**Minimum direct gaps for a set of crystals that contain chlorine**

The values in the table come from HSE06@PBE calculations in GPAW and give the minimum direct gaps of 13 crystals that contain chlorine. The crystal structures come from an earlier relaxation with PBEsol. The formula fixes the mean atomic mass, so this column does not depend on the calculations.

| crystal | structure | mean atomic mass (u) | minimum direct gap (eV) |
|---|---|---|---|
| Cs2Ca2BrCl5 | Cmmm | 60.3 | 6.41 |
| Cs2Pb2Br3Cl3 | Pmmm | 102.6 | 2.08 |
| Sr2NCl | R-3m | 56.2 | 3.02 |
| Li5PS4Cl2 | Amm2 | 22.1 | 3.88 |
| InCl | Cmcm | 75.1 | 1.53 |
| CsGeCl3 | R3m | 62.4 | 1.85 |
| Ag5Br2Cl3 | Immm | 80.6 | 2.25 |
| CsClO3 | R3m | 43.3 | 6.87 |
| PbBiClO2 | Cmcm | 96.7 | 2.98 |
| LiClO3 | P2_1/m | 18.1 | 6.80 |
| Cd3Br2Cl2F2 | Fmmm | 67.3 | 3.55 |
| Li2HCl | R-3m | 12.6 | 5.12 |
| BaSnC2S2N2Cl2 | Pm | 44.3 | 3.70 |

CsClO3 has the largest minimum direct gap in the table, 6.87 eV, and InCl has the smallest, 1.53 eV. The table shows a general tendency for the minimum direct gap to decrease as the mean atomic mass increases, although not in every case. The tendency does not hold for CsClO3 and Li2HCl. With 43.3 u against 12.6 u, CsClO3 has the higher mean atomic mass, yet its minimum direct gap is larger: 6.87 eV against 5.12 eV.